Below are calculated values of the density, elastic constant C13 and Poisson's ratio for 10 crystals that contain selenium, obtained with GFN1-xTB in tblite 0.8.0.

\begin{tabular}{lrrrr}
\hline
crystal & structure & density (g/cm³) & C13 (GPa) & Poisson's ratio \\
\hline
W2Mo2SeS7 & P3m1 & 6.8 & 13 & 0.28 \\
Mo6SbSe8 & R-3 & 7.0 & 31 & 0.29 \\
ZrWSe3S & P3m1 & 7.2 & 16 & 0.32 \\
ZrWSe4 & P-6m2 & 7.7 & 15 & 0.32 \\
Nb4Se3 & R-3m & 7.7 & 42 & 0.31 \\
ZnPb4Se5 & I4/mmm & 8.4 & 27 & 0.33 \\
WMoSe4 & P-6m2 & 8.5 & 10 & 0.25 \\
W2SeS3 & P3m1 & 8.6 & 14 & 0.24 \\
WSeS & P-6m2 & 9.1 & 12 & 0.23 \\
W2Se3S & P-3m1 & 9.6 & 12 & 0.22 \\
\hline
\end{tabular}

At one end of the range sits ZnPb4Se5, whose Poisson's ratio is 0.33, and at the other end sits W2Se3S, with 0.22. The Poisson's ratio tends to follow the elastic constant C13, being higher for most crystals whose elastic constant C13 is higher. Mo6SbSe8 and ZrWSe4 run against this tendency. Although the elastic constant C13 of Mo6SbSe8 is higher, 31 GPa as against 15 GPa, its Poisson's ratio (0.29) is lower than that of ZrWSe4 (0.32). The comparison of Nb4Se3 and ZnPb4Se5 does not fit the tendency either, since Nb4Se3 has the higher elastic constant C13, 42 GPa against 27 GPa, while its Poisson's ratio is lower, 0.31 against 0.33 for ZnPb4Se5.